### Computed band gap, lattice parameter a and density for a set of crystals of space group I-42m that contain antimony

Calculations with LDA in CP2K 2026.2 yielded the band gap, lattice parameter a and density of 10 crystals of space group I-42m that contain antimony, which are listed below. Unlike the other columns, the mean atomic mass is determined by the formula alone and is not a result of the calculations.

| crystal | mean atomic mass (u) | band gap (eV) | a (Å) | density (g/cm³) |
|---|---|---|---|---|
| CsAg2SbTe4 | 122.60 | 0.000 | 7.52 | 5.782 |
| RbAg2SbTe4 | 116.67 | 0.000 | 7.51 | 5.726 |
| KAg2SbTe4 | 110.87 | 0.178 | 7.23 | 5.321 |
| NaAg2SbTe4 | 108.86 | 0.000 | 6.74 | 5.376 |
| AlGaBi2Sb4 | 125.21 | 0.000 | 6.28 | 6.055 |
| AlGaIn2Sb4 | 101.67 | 0.179 | 6.26 | 5.481 |
| Al3GaSb4 | 79.71 | 0.835 | 6.09 | 4.687 |
| Al4GeSb2Te | 68.96 | 0.968 | 6.01 | 4.221 |
| Ga4GeSb2Te | 90.33 | 0.164 | 5.98 | 5.620 |
| Cu3SbS4 | 55.08 | 0.000 | 5.31 | 4.915 |

For most of the crystals, a larger lattice parameter a goes together with a higher mean atomic mass. Not all crystals follow this pattern. The lattice parameter a is larger for RbAg2SbTe4 (7.51 Å) than for AlGaBi2Sb4 (6.28 Å), whereas the mean atomic mass of RbAg2SbTe4 (116.67 u) is lower than that of AlGaBi2Sb4 (125.21 u). Averaged over the 4 crystals that contain silver, the lattice parameter a is 7.25 Å, and over the others 5.99 Å. The lattice parameter a ranges from 5.31 Å for Cu3SbS4 to 7.52 Å for CsAg2SbTe4. Descending the group, the lattice parameter a grows steadily (NaAg2SbTe4 6.74 Å, KAg2SbTe4 7.23 Å, RbAg2SbTe4 7.51 Å, CsAg2SbTe4 7.52 Å).